We calculated the bulk modulus, Young's modulus, mean nearest-neighbour distance and elastic constant C13 of 18 crystals of four elements with MACE-MPA-0 in MACE, and the table summarizes the results.

```json
[
  {"crystal": "InCu2Au2Bi", "structure": "I4mm", "bulk modulus (GPa)": 75, "Young's modulus (GPa)": 52.07, "mean nearest-neighbour distance (Å)": 2.744, "C13 (GPa)": 68.1},
  {"crystal": "SrFePdGe2", "structure": "I-4m2", "bulk modulus (GPa)": 70, "Young's modulus (GPa)": 94.14, "mean nearest-neighbour distance (Å)": 2.645, "C13 (GPa)": 57.6},
  {"crystal": "AlIn2As2P", "structure": "P3m1", "bulk modulus (GPa)": 62, "Young's modulus (GPa)": 67.98, "mean nearest-neighbour distance (Å)": 2.535, "C13 (GPa)": 35.8},
  {"crystal": "Mg2Zn3Se4S", "structure": "R3m", "bulk modulus (GPa)": 54, "Young's modulus (GPa)": 57.63, "mean nearest-neighbour distance (Å)": 2.474, "C13 (GPa)": 31.7},
  {"crystal": "Mn3Ga2Co6Si", "structure": "P-3m1", "bulk modulus (GPa)": 181, "Young's modulus (GPa)": 250.58, "mean nearest-neighbour distance (Å)": 2.425, "C13 (GPa)": 82.0},
  {"crystal": "Mg2Zn2SeS3", "structure": "P3m1", "bulk modulus (GPa)": 59, "Young's modulus (GPa)": 63.41, "mean nearest-neighbour distance (Å)": 2.414, "C13 (GPa)": 37.0},
  {"crystal": "Ni3RuSi3Ge", "structure": "R3", "bulk modulus (GPa)": 180, "Young's modulus (GPa)": 178.03, "mean nearest-neighbour distance (Å)": 2.382, "C13 (GPa)": 143.7},
  {"crystal": "CoNi2RuSi8", "structure": "R-3m", "bulk modulus (GPa)": 168, "Young's modulus (GPa)": 108.90, "mean nearest-neighbour distance (Å)": 2.350, "C13 (GPa)": 140.2},
  {"crystal": "Zn2BeHgS4", "structure": "P3m1", "bulk modulus (GPa)": 68, "Young's modulus (GPa)": 74.88, "mean nearest-neighbour distance (Å)": 2.291, "C13 (GPa)": 40.4},
  {"crystal": "BaYAu2O5", "structure": "P4/mmm", "bulk modulus (GPa)": 93, "Young's modulus (GPa)": 71.71, "mean nearest-neighbour distance (Å)": 2.249, "C13 (GPa)": 67.0},
  {"crystal": "Ba2TaSbO6", "structure": "P4/mmm", "bulk modulus (GPa)": 111, "Young's modulus (GPa)": 140.19, "mean nearest-neighbour distance (Å)": 2.244, "C13 (GPa)": 68.0},
  {"crystal": "Sr3CaPtO6", "structure": "R-3c", "bulk modulus (GPa)": 99, "Young's modulus (GPa)": 130.68, "mean nearest-neighbour distance (Å)": 2.236, "C13 (GPa)": 58.9},
  {"crystal": "Nb6WC2N5", "structure": "P3m1", "bulk modulus (GPa)": 326, "Young's modulus (GPa)": 317.56, "mean nearest-neighbour distance (Å)": 2.224, "C13 (GPa)": 207.7},
  {"crystal": "Li2Ta2CdO7", "structure": "I4/mmm", "bulk modulus (GPa)": 118, "Young's modulus (GPa)": 166.36, "mean nearest-neighbour distance (Å)": 2.048, "C13 (GPa)": 68.2},
  {"crystal": "Zn2Fe6BN", "structure": "P4/mmm", "bulk modulus (GPa)": 194, "Young's modulus (GPa)": 214.96, "mean nearest-neighbour distance (Å)": 2.041, "C13 (GPa)": 129.5},
  {"crystal": "LuTiTeO6", "structure": "P312", "bulk modulus (GPa)": 149, "Young's modulus (GPa)": 169.57, "mean nearest-neighbour distance (Å)": 2.027, "C13 (GPa)": 113.6},
  {"crystal": "CaZrAl2O6", "structure": "P4/mmm", "bulk modulus (GPa)": 189, "Young's modulus (GPa)": 314.47, "mean nearest-neighbour distance (Å)": 1.982, "C13 (GPa)": 104.6},
  {"crystal": "CdHgC2O6", "structure": "R-3", "bulk modulus (GPa)": 80, "Young's modulus (GPa)": 51.78, "mean nearest-neighbour distance (Å)": 1.514, "C13 (GPa)": 63.8}
]
```

The elastic constant C13 ranges from 31.7 GPa for Mg2Zn3Se4S to 207.7 GPa for Nb6WC2N5. Crystals with a higher bulk modulus mostly have a higher elastic constant C13 as well, though this is a tendency and not a strict rule. Compare Sr3CaPtO6 with InCu2Au2Bi. Although Sr3CaPtO6 has the higher bulk modulus (99 GPa versus 75 GPa), its elastic constant C13 of 58.9 GPa is lower than the 68.1 GPa of InCu2Au2Bi. Likewise, CaZrAl2O6 has a higher bulk modulus than CoNi2RuSi8 (189 GPa and 168 GPa), but its elastic constant C13 is lower than that of CoNi2RuSi8: 104.6 GPa for CaZrAl2O6 compared with 140.2 GPa for CoNi2RuSi8.